This table covers 12 crystals that contain vanadium. It shows mean nearest-neighbour distance, Fermi velocity and density of states near the Fermi level. These were computed with PBE, using SIESTA. Unlike the other columns, the mean atomic mass is not computed. The formula gives it.

| crystal | mean nearest-neighbour distance (Å) | mean Fermi velocity (×10⁵ m/s) | mean atomic mass (u) | DOS within 0.2 eV of the Fermi level (states/eV per atom) |
|---|---|---|---|---|
| VAg3 (Cu3Au type) | 2.9341 | 3.409 | 94 | 0.681 |
| VPt3 (I4/mmm) | 2.7468 | 3.213 | 159 | 0.895 |
| VCo2Sn (Heusler) | 2.6073 | 1.661 | 72 | 0.920 |
| VRuSi (half-Heusler) | 2.4780 | 2.218 | 60 | 1.536 |
| VNi2 (I4/mmm) | 2.4734 | 2.373 | 56 | 0.739 |
| KVO2 (P4/mmm) | 2.2716 | 1.894 | 31 | 0.621 |
| NbVBC (R3m) | 2.1649 | 3.647 | 42 | 0.487 |
| TaVCN (P3m1) | 2.1549 | 2.802 | 64 | 0.685 |
| NbVN (P3m1) | 2.0726 | 4.394 | 53 | 0.516 |
| VB (Cmcm) | 2.0202 | 3.881 | 31 | 0.300 |
| VH2 (fluorite) | 1.8241 | 3.384 | 18 | 0.482 |
| V2H (C2/m) | 1.7965 | 3.346 | 34 | 0.739 |

Compare mean atomic mass and mean nearest-neighbour distance. In most cases, the crystal with the higher mean atomic mass also has the larger mean nearest-neighbour distance. The tendency does not hold for NbVN and KVO2. The mean atomic mass is 53 u for NbVN and 31 u for KVO2. The mean nearest-neighbour distance is 2.0726 Å for NbVN and 2.2716 Å for KVO2, so smaller for NbVN.

TaVCN and VNi2 are another exception. The mean atomic mass of TaVCN is higher, 64 u against 56 u. Yet its mean nearest-neighbour distance is smaller: 2.1549 Å against 2.4734 Å. VAg3 has the largest mean nearest-neighbour distance, at 2.9341 Å. V2H has the smallest, at 1.7965 Å.